# Formation energy, density and mean nearest-neighbour distance of crystals of space group Pmmm: calculated values

The table lists the formation energy, density and mean nearest-neighbour distance of 9 crystals of space group Pmmm, which I calculated with LDA in SIESTA 5.4.2.

```json
[
  {"crystal": "Ti2Pb2P3F3", "formation energy (eV/atom)": -1.51, "density (g/cm³)": 6.47, "mean nearest-neighbour distance (Å)": 2.312},
  {"crystal": "Al3CoRu2", "formation energy (eV/atom)": -0.65, "density (g/cm³)": 7.65, "mean nearest-neighbour distance (Å)": 2.499},
  {"crystal": "TaCoNiRu", "formation energy (eV/atom)": -0.30, "density (g/cm³)": 13.45, "mean nearest-neighbour distance (Å)": 2.584},
  {"crystal": "AlNiAgPt", "formation energy (eV/atom)": -0.43, "density (g/cm³)": 11.96, "mean nearest-neighbour distance (Å)": 2.614},
  {"crystal": "AlCuAgPt", "formation energy (eV/atom)": -0.39, "density (g/cm³)": 11.79, "mean nearest-neighbour distance (Å)": 2.616},
  {"crystal": "Pd3Pt3Si2", "formation energy (eV/atom)": -0.47, "density (g/cm³)": 14.33, "mean nearest-neighbour distance (Å)": 2.677},
  {"crystal": "Ta3W5", "formation energy (eV/atom)": -0.10, "density (g/cm³)": 18.99, "mean nearest-neighbour distance (Å)": 2.735},
  {"crystal": "Ag3Pt", "formation energy (eV/atom)": 0.01, "density (g/cm³)": 13.72, "mean nearest-neighbour distance (Å)": 2.778},
  {"crystal": "Ge3SnTe4", "formation energy (eV/atom)": -0.15, "density (g/cm³)": 6.52, "mean nearest-neighbour distance (Å)": 2.964}
]
```

Ag3Pt has the highest formation energy in the table (0.01 eV/atom), and Ti2Pb2P3F3 has the lowest formation energy (−1.51 eV/atom). Crystals with a higher formation energy mostly have a larger mean nearest-neighbour distance as well. This does not hold for TaCoNiRu and Pd3Pt3Si2. With −0.30 eV/atom against −0.47 eV/atom, TaCoNiRu has the higher formation energy, yet its mean nearest-neighbour distance is smaller: 2.584 Å against 2.677 Å.